The table below lists the distance to the site's neighbours, density of states near the Fermi level and substitution energy of 7 molybdenum-doped crystals that contain germanium, calculated at the PBEsol level with the unnamed plane-wave code.

\begin{tabular}{lrrrrr}
\hline
crystal & crystal structure & defect & mean distance to neighbours (Å) & DOS within 0.4 eV of the Fermi level (states/eV per atom) & substitution energy (eV) \\
\hline
W4Si5Ge3 & Cm & Mo-doped, cell of 36 atoms & 2.654 & 0.18 & -0.58 \\
W3Si5Ge & Fmm2 & Mo-doped, cell of 27 atoms & 2.621 & 0.15 & -0.50 \\
W2Si3Ge & Cmmm & Mo-doped, cell of 24 atoms & 2.611 & 0.16 & -0.48 \\
TiWSiGe & Pmm2 & Mo-doped, cell of 32 atoms & 2.775 & 0.47 & -0.45 \\
Hf2V2SiGe & P4mm & Mo-doped, cell of 24 atoms & 2.592 & 0.44 & 0.18 \\
MnPdGe & P-62m & Mo-doped, cell of 27 atoms & 2.809 & 0.46 & 0.42 \\
Ti6Ni16Ge7 & Fm-3m & Mo-doped, cell of 29 atoms & 2.901 & 0.74 & 1.61 \\
\hline
\end{tabular}

The data suggest that the substitution energy is generally higher for crystals with a higher density of states near the Fermi level. This does not hold for every pair. Mo-doped W4Si5Ge3 has the higher density of states near the Fermi level (0.18 states/eV per atom against 0.15 states/eV per atom for Mo-doped W3Si5Ge), yet its substitution energy is lower: −0.58 eV against −0.50 eV. Defect energies are given for neutral defects, with atoms exchanged with the pure elements.